The values of formation energy, mean nearest-neighbour distance and density in this table are calculated, not measured. They come from PET-OMat-S runs in UPET for 14 crystals that contain copper. Calculations of this kind do not show whether all of these crystals can be made. Some exist only on paper.

| crystal | structure | formation energy (eV/atom) | mean nearest-neighbour distance (Å) | density (g/cm³) |
|---|---|---|---|---|
| InCu4Bi | P-6m2 | 0.2410 | 2.60 | 9.357 |
| NiCu3Ru | I4mm | 0.1663 | 2.52 | 9.644 |
| Cu2As | P4/nmm | 0.0195 | 2.48 | 7.811 |
| Cu6Pt | R-3m | -0.0280 | 2.55 | 10.879 |
| MgZn2Cu | Heusler | -0.0516 | 2.68 | 6.121 |
| Mg2CdCu3As4 | P-42m | -0.0520 | 2.53 | 5.224 |
| CuAu3Pd2Si3Sb | Pm | -0.0761 | 2.57 | 10.225 |
| ZrTiCu2 | P4mm | -0.0858 | 2.69 | 6.916 |
| TiAlCu | P3m1 | -0.0859 | 2.68 | 5.140 |
| Mn3Cu3AsP2 | P-62m | -0.0891 | 2.38 | 6.855 |
| Al6Cu2Rh | C2/m | -0.2704 | 2.51 | 4.368 |
| AlNiCuIr | Pmmm | -0.3941 | 2.53 | 11.220 |
| Al4CoNi2Cu | Pmmm | -0.5288 | 2.50 | 5.913 |
| Li2CuBr2Cl | P3m1 | -1.2275 | 2.59 | 3.872 |

Of all entries, ZrTiCu2 shows the largest mean nearest-neighbour distance (2.69 Å). The smallest mean nearest-neighbour distance belongs to Mn3Cu3AsP2 (2.38 Å). The mean nearest-neighbour distance and the formation energy show no clear relation in this table.